## Formation energy and density across a set of crystals that contain indium

In GPAW 26.7.0, with PBE, the formation energy and density were calculated for 17 crystals that contain indium, and the table reports the results.

```json
[
  {"crystal": "In3Pt3Sn2", "structure": "Pmm2", "formation energy (eV/atom)": -0.2355, "density (g/cm³)": 10.41},
  {"crystal": "In2Au3Sn2", "structure": "C2/m", "formation energy (eV/atom)": -0.1427, "density (g/cm³)": 10.38},
  {"crystal": "AlInMo6", "structure": "Pm-3", "formation energy (eV/atom)": -0.0289, "density (g/cm³)": 9.30},
  {"crystal": "Li2In3Ag3", "structure": "Cm", "formation energy (eV/atom)": -0.1937, "density (g/cm³)": 7.37},
  {"crystal": "InTlAsBr", "structure": "Fmmm", "formation energy (eV/atom)": -0.3040, "density (g/cm³)": 6.35},
  {"crystal": "InBSb2", "structure": "R3m", "formation energy (eV/atom)": 0.4187, "density (g/cm³)": 5.78},
  {"crystal": "GaInSe3", "structure": "R32", "formation energy (eV/atom)": -0.4301, "density (g/cm³)": 5.73},
  {"crystal": "GaInTeSe", "structure": "P4_2/mcm", "formation energy (eV/atom)": -0.3882, "density (g/cm³)": 5.63},
  {"crystal": "In4TeSe2S", "structure": "Cm", "formation energy (eV/atom)": -0.3926, "density (g/cm³)": 5.45},
  {"crystal": "GaInSbAs", "structure": "Pm", "formation energy (eV/atom)": -0.1815, "density (g/cm³)": 5.31},
  {"crystal": "GaInAs2", "structure": "P-4m2", "formation energy (eV/atom)": -0.2820, "density (g/cm³)": 5.21},
  {"crystal": "In3As2P", "structure": "Imm2", "formation energy (eV/atom)": -0.2502, "density (g/cm³)": 5.13},
  {"crystal": "In3AsP2", "structure": "C222_1", "formation energy (eV/atom)": -0.2525, "density (g/cm³)": 4.89},
  {"crystal": "InSb2P3", "structure": "P-6m2", "formation energy (eV/atom)": 0.1903, "density (g/cm³)": 4.63},
  {"crystal": "InBP2", "structure": "R3m", "formation energy (eV/atom)": 0.1354, "density (g/cm³)": 4.21},
  {"crystal": "NaIn", "structure": "C2/m", "formation energy (eV/atom)": -0.0886, "density (g/cm³)": 4.13},
  {"crystal": "Li4Ga3InSe8", "structure": "R3m", "formation energy (eV/atom)": -0.8150, "density (g/cm³)": 4.09}
]
```

At 0.4187 eV/atom, the formation energy of InBSb2 is the highest in the set. That of Li4Ga3InSe8, -0.8150 eV/atom, is the lowest. Across this set, the formation energy does not follow the density in any clear way.

Averaged over the 4 crystals that contain selenium, the formation energy comes to -0.5065 eV/atom. For the others the mean is -0.0935 eV/atom. With a density of 4.13 g/cm³ for NaIn and 4.09 g/cm³ for Li4Ga3InSe8, the two are almost alike in this respect, while their formation energies of -0.0886 eV/atom and -0.8150 eV/atom differ clearly. Volumes from PBE are usually slightly larger than measured ones, which makes the densities slightly too low.